How sheets that contain gallium differ in mean nearest-neighbour distance and band gap

Here are 19 sheets that contain gallium, with their mean nearest-neighbour distance and band gap as calculated with rev-vdW-DF2 using VASP.

```
crystal                     form  mean nearest-neighbour distance (Å)  band gap (eV)
GaInS2        parallel, S over S                                 2.45           1.46
Ga3In3Se4S2             2 layers                                 2.50           1.12
Ga2SeS                  4 layers                                 2.42           1.03
CrGaS2Br2               2 layers                                 2.45           0.39
Ga4Se3S                 2 layers                                 2.43           1.47
GaInTeSe            single layer                                 2.61           1.21
GaS                     2 layers                                 2.35           1.93
GaTlTeSe            single layer                                 2.69           1.12
Ga4TeSeS2               2 layers                                 2.45           0.85
Ga2GeTe4            single layer                                 2.79           0.00
MnGa2S4             single layer                                 2.32           0.00
GaBi2SbTe6          single layer                                 2.93           0.25
Ga2FeS4             single layer                                 2.29           0.00
Ga3In3Te2Se4            2 layers                                 2.59           0.87
GaSb                single layer                                 2.78           0.00
GaCuO2              single layer                                 1.90           0.00
Ga2GeSe4            single layer                                 2.57           0.00
GaIn2SeS3           single layer                                 2.48           0.00
GaGeBiTe4               2 layers                                 2.93           0.00
```

As for band gap and mean nearest-neighbour distance, the table gives no sign that one tracks the other.